I calculated the maximum shift of a host atom and outward shift of the neighbours for 8 point defects in crystals that contain antimony with r2SCAN+D3(BJ)-ATM, using the unnamed plane-wave code, and put the results in the table below.

```
crystal,crystal structure,defect,max. shift of a host atom (Å),mean outward shift of neighbours (Å)
Al3Ga3Sb5As,Cm,"As-on-Ga antisite (next to 1 As and 3 Sb), cell of 24 atoms",0.2,0.120
SbBr3O,C2/m,"Br vacancy (site 2 of 3), cell of 29 atoms",0.2,0.179
GaIn5Sb2P4,C222,"Sb-on-In antisite (site 1 of 3), cell of 24 atoms",0.2,0.111
Zn2BiSbO6,R-3,"Zn-on-Sb antisite, cell of 40 atoms",0.2,0.079
SrZnSbF,P4/nmm,"Sb vacancy, cell of 31 atoms",0.3,-0.328
Ga4B2SbP5,P3m1,"P-on-B antisite (site 2 of 2), cell of 36 atoms",0.3,0.016
AlIn3Sb3N,R3m,"Al-on-Sb antisite, +1.2% biaxial strain in the (0001) plane, cell of 32 atoms",0.4,-0.107
Ga3InSb4,Amm2,"Sb vacancy (next to 4 Ga), cell of 31 atoms",0.6,-0.072
```

Going up in maximum shift of a host atom, the outward shift of the neighbours mostly goes down: a larger maximum shift of a host atom tends to come with a smaller outward shift of the neighbours. It doesn't hold for the Sb vacancy in Ga3InSb4 and the Sb vacancy in SrZnSbF. With 0.6 Å against 0.3 Å, the Sb vacancy in Ga3InSb4 has the larger maximum shift of a host atom of the two, yet its outward shift of the neighbours (-0.072 Å) is larger than that of the Sb vacancy in SrZnSbF (-0.328 Å). At the top end for outward shift of the neighbours is the Br vacancy in SbBr3O with 0.179 Å. At the bottom is the Sb vacancy in SrZnSbF with -0.328 Å.